**Table of elastic constant C33 and Poisson's ratio for crystals that contain platinum**

Here you find calculated elastic constant C33 and Poisson's ratio for 18 crystals that contain platinum. The method is PET-OMat-S, and the program is UPET.

```
crystal             C33 (GPa)  Poisson's ratio
PtSn3Se2S6 (R-3m)       92.14             0.25
YCdPt (I4mm)           119.18             0.34
Y2Pt2BiSb (R3m)        160.40             0.29
Al2CoNi2Pt (P4mm)      180.44             0.36
Al9Ni2Pt (P4/mmm)      194.52             0.37
AlNiPt (I4mm)          203.34             0.35
ZnPt (P4/mmm)          205.74             0.34
Pt4SiGe (P4/mmm)       219.29             0.36
PdPt (P4/mmm)          237.85             0.40
Co3Pd3Pt2 (P4mm)       241.27             0.31
Fe5Ni3Pt2 (P4/mmm)     265.48             0.27
Ni2PdPt (I-4m2)        270.72             0.35
Fe4CoPt5 (P4/mmm)      272.24             0.21
Fe3PdPt3 (R3)          280.12             0.35
Co2Cu2Pt (R3m)         288.95             0.31
NiCu3Pt (P3m1)         306.22             0.41
Al2Co5Pt (R-3m)        346.51             0.40
Pt4Mo (I4/m)           354.58             0.33
```

NiCu3Pt has the highest Poisson's ratio in the table, with 0.41. Fe4CoPt5 has the lowest Poisson's ratio, with 0.21. In this table, elastic constant C33 and Poisson's ratio show no clear relation. The mean Poisson's ratio is 0.28 for the 3 crystals that contain iron. It is 0.34 for the remaining crystals. Compare Ni2PdPt and Fe4CoPt5. The elastic constant C33 is nearly equal (270.72 GPa and 272.24 GPa). The Poisson's ratio, however, is 0.35 and 0.21.